Degree of spin polarisation near the Fermi level and net spin moment per atom for a set of crystals that contain cobalt

Below are the degree of spin polarisation near the Fermi level and net spin moment per atom of 6 crystals that contain cobalt. All values come from calculations with mBEEF in VASP 6.6.1.

| crystal | degree of spin polarisation (%) | net moment per atom (μB) |
|---|---|---|
| TiCo2Ge (Heusler) | 100.00 | 0.50 |
| CrCo2Ge (Heusler) | 96.03 | 1.00 |
| MnCo2Ge (Heusler) | 86.69 | 1.25 |
| CoNi (CsCl type) | 68.50 | 1.31 |
| CrCoGe (P6_3/mmc) | 35.17 | 1.13 |
| FeCo (CsCl type) | 34.15 | 2.40 |

- No crystal in the table has a degree of spin polarisation near the Fermi level above that of TiCo2Ge, which is 100.00 %, and none has one below that of FeCo, which is 34.15 %.
- There is a general trend in the table. When the degree of spin polarisation near the Fermi level is higher, the net spin moment per atom is in most cases smaller.
- An exception can be seen in MnCo2Ge and CrCoGe. With a degree of spin polarisation near the Fermi level of 86.69 % against 35.17 %, MnCo2Ge has the higher degree of spin polarisation near the Fermi level, and still its net spin moment per atom is larger: 1.25 μB against 1.13 μB for CrCoGe.